Comparing crystals that contain ruthenium by net spin moment per atom and volume per atom

For 14 crystals that contain ruthenium, we calculated the net spin moment per atom and volume per atom with PBE+U, using VASP, and gathered the results in the table. The mean atomic mass is simply worked out from the formula, not calculated like the other properties.

```
crystal               mean atomic mass (u)  net moment per atom (μB)  volume per atom (Å³)
Gd2Tl9Ru3 (Cmcm)                       176                      0.00                  23.6
VRu2O6 (C2/c)                           39                      0.15                  10.8
Sr8Mn3RuO16 (I4/mmm)                    44                      0.46                  13.8
EuRu2BP (Cmcm)                          79                      1.36                  15.9
Gd2Mn3Ru (Ama2)                         97                      0.00                  18.0
EuGa10Ru2 (Cmcm)                        81                      0.00                  17.3
Gd2Ru4Ge5 (Cmcm)                        98                      0.00                  19.4
La2NiRuO6 (P2_1/c)                      53                      0.00                  12.6
GdRuSn4 (I4/mcm)                       122                      0.00                  24.6
Gd3Sc8Ru4 (Fm-3m)                       82                      1.49                  21.6
Ba3CoRu2O9 (P-3m1)                      54                      0.27                  13.7
GdIn2Ru4Sn4 (I-42m)                    115                      0.00                  21.8
Gd3Ru8C6 (Fmmm)                         80                      1.25                  13.1
Sr4V3RuO12 (Im-3m)                      40                      0.05                  12.0
```

Of all the crystals here, GdRuSn4 has the largest volume per atom (24.6 Å³) and VRu2O6 the smallest (10.8 Å³). Look down the table and a trend appears: crystals whose volume per atom is larger usually have a mean atomic mass that is higher. Compare Sr8Mn3RuO16 with Gd3Ru8C6. Sr8Mn3RuO16 has a larger volume per atom, 13.8 Å³ against 13.1 Å³, and still its mean atomic mass, at 44 u, is lower than that of Gd3Ru8C6, at 80 u. On average, the volume per atom is 12.6 Å³ for the 5 crystals that contain oxygen and 19.5 Å³ for the others.